# Results for crystals of space group Fmm2 that contain antimony: lattice parameters b

We calculate lattice parameters b for 9 crystals of space group Fmm2 that contain antimony with SevenNet-l3i5, using SevenNet, and list them below. Unlike the other values, the mean atomic mass follows directly from the formula.

| crystal | b (Å) | mean atomic mass (u) |
|---|---|---|
| Au12Pb3Sb | 11.19 | 194.2 |
| Au12Sn3Sb | 11.99 | 177.6 |
| Li2Hg2Sn2Sb3As | 10.59 | 109.3 |
| Li2Au2Sn2Sb3As | 9.83 | 108.5 |
| Li2In2Sn2Sb3As | 11.14 | 92.1 |
| Li2Ag2Sn2Sb3As | 9.33 | 90.7 |
| GaIn3Sb2P2 | 8.77 | 90.0 |
| Ga3InSb2P2 | 8.46 | 78.7 |
| Ni8BiSbAs6 | 10.20 | 78.1 |

Crystals with a higher mean atomic mass tend to have a larger lattice parameter b as well. Exceptions exist, among them Li2Ag2Sn2Sb3As and Ni8BiSbAs6. The mean atomic mass of Li2Ag2Sn2Sb3As is higher (90.7 u versus 78.1 u), while its lattice parameter b is smaller (9.33 Å versus 10.20 Å). Compare Ga3InSb2P2 and Ni8BiSbAs6. Their mean atomic masses nearly match at 78.7 u and 78.1 u, while their lattice parameters b stand clearly apart at 8.46 Å and 10.20 Å. The lattice parameter b is largest for Au12Sn3Sb, at 11.99 Å, and smallest for Ga3InSb2P2, at 8.46 Å.